Table: elastic constant C12, elastic constant C11 and volume per atom of crystals of space group R3m

Each row of the table is one of 14 crystals of space group R3m. The columns hold elastic constant C12, elastic constant C11 and volume per atom, and these were computed in SevenNet 0.13.0 with SevenNet-l3i5+D3(BJ).

| crystal | C12 (GPa) | C11 (GPa) | volume per atom (Å³) |
|---|---|---|---|
| TiSi4C5 | 115 | 338.9 | 10.74 |
| AlAsO3 | 115 | 256.4 | 11.29 |
| MgScGaO4 | 127 | 239.7 | 11.36 |
| Zn4CdS5 | 54 | 111.3 | 20.56 |
| Al4In4Sb4AsP3 | 37 | 87.1 | 27.84 |
| BiSbS3 | 33 | 82.8 | 24.00 |
| ZnHgSeS | 43 | 74.0 | 24.15 |
| Zn2Cd2TeSe2S | 42 | 73.7 | 26.15 |
| In2SeS | 35 | 68.2 | 28.33 |
| ZnSnSe2 | 27 | 58.4 | 26.80 |
| InBiPCl | 26 | 52.3 | 27.10 |
| Cs2PbI3Cl3 | 11 | 19.2 | 38.51 |
| CsKSI3Br3 | 12 | 18.7 | 36.13 |
| Cs2SI3Br3 | 9 | 16.1 | 38.45 |

Most crystals with a larger volume per atom have a lower elastic constant C11. This is a tendency, not a strict rule. Not every pair fits. Compare Al4In4Sb4AsP3 (volume per atom 27.84 Å³, elastic constant C11 87.1 GPa) with Zn2Cd2TeSe2S (volume per atom 26.15 Å³, elastic constant C11 73.7 GPa). The volume per atom is larger for Al4In4Sb4AsP3, and yet the elastic constant C11 is higher.